Below are transverse speed of sound, maximum atomic spin moment and mean nearest-neighbour distance of 8 crystals that contain manganese, all computed with PBEsol using the unnamed code.

```
crystal                    transverse speed of sound (km/s)  max. spin moment of an atom (μB)  mean nearest-neighbour distance (Å)
Mn5B2 (C2/c)                                           3.84                             1.041                                 2.04
Mn2FeP6C6 (P-31m)                                      3.17                             1.865                                 1.71
MgMnF6 (Fm-3m)                                         3.69                             2.448                                 1.82
MnCd2Re5Ge4 (Cmmm)                                     2.69                             2.786                                 2.59
MnCoRhGe (F-43m)                                       2.89                             3.342                                 2.53
KMnF3 (cubic perovskite)                               2.85                             4.064                                 2.25
RbMnF3 (cubic perovskite)                              2.63                             4.094                                 2.28
MnFeC2O6 (R-3)                                         2.67                             4.097                                 1.46
```

Where the maximum atomic spin moment is larger, the transverse speed of sound is usually lower. This does not hold for MgMnF6 and Mn2FeP6C6. Although MgMnF6 has the larger maximum atomic spin moment (2.448 μB against 1.865 μB), its transverse speed of sound of 3.69 km/s is higher than the 3.17 km/s of Mn2FeP6C6. The highest transverse speed of sound belongs to Mn5B2 (3.84 km/s), the lowest to RbMnF3 (2.63 km/s). Such calculations do not establish that each crystal can be made, and some of them exist only on paper.